**Calculated minimum direct gap and effective electron mass for crystals that contain zinc**

I calculated the minimum direct gap and effective electron mass of 13 crystals that contain zinc with PBE, using SIESTA 5.4.2, and the table lists the results. Before these calculations I relaxed the crystal structures with a different method, PBEsol. Unlike the other columns, the mean atomic mass comes from the formula and not from any calculation.

| crystal | structure | mean atomic mass (u) | minimum direct gap (eV) | electron mass (mₑ) |
|---|---|---|---|---|
| Mg3ZnF8 | Cmmm | 24.2 | 6.14 | 0.526 |
| MgZnHF3 | Cmcm | 24.6 | 5.60 | 0.929 |
| ZnSiO3 | Imm2 | 28.3 | 2.69 | 0.331 |
| ScZnAlO4 | R3m | 28.8 | 3.44 | 0.402 |
| ScZnInO4 | R3m | 41.3 | 1.97 | 0.265 |
| Mg2Zn2CdS5 | R3m | 45.2 | 2.01 | 0.200 |
| ZnCd3F8 | Cmmm | 46.2 | 3.10 | 0.426 |
| ZnSnO3 | R32 | 46.4 | 1.38 | 0.188 |
| Zn3In2O6 | R3m | 47.4 | 0.77 | 0.158 |
| Zn3PbS4 | R3m | 66.4 | 1.24 | 0.657 |
| Zn3Hg2SeS4 | R3m | 80.5 | 0.76 | 0.098 |
| Zn2Cd5Se6S | R3m | 85.6 | 0.82 | 0.086 |
| MgZnHgTe3 | P3m1 | 112.2 | 0.72 | 0.071 |

Where one crystal has a larger minimum direct gap than another, its effective electron mass is usually larger too. The tendency does not hold for ZnSiO3 and Zn3PbS4: with 2.69 eV the minimum direct gap of ZnSiO3 is larger than the 1.24 eV of Zn3PbS4, while the effective electron mass of ZnSiO3, 0.331 mₑ, is smaller than that of Zn3PbS4, 0.657 mₑ. I find the largest effective electron mass for MgZnHF3 and the smallest for MgZnHgTe3, at 0.929 mₑ and 0.071 mₑ respectively. I compared the 3 crystals that contain fluorine with the remainder. Their mean effective electron mass is 0.627 mₑ, that of the others 0.246 mₑ.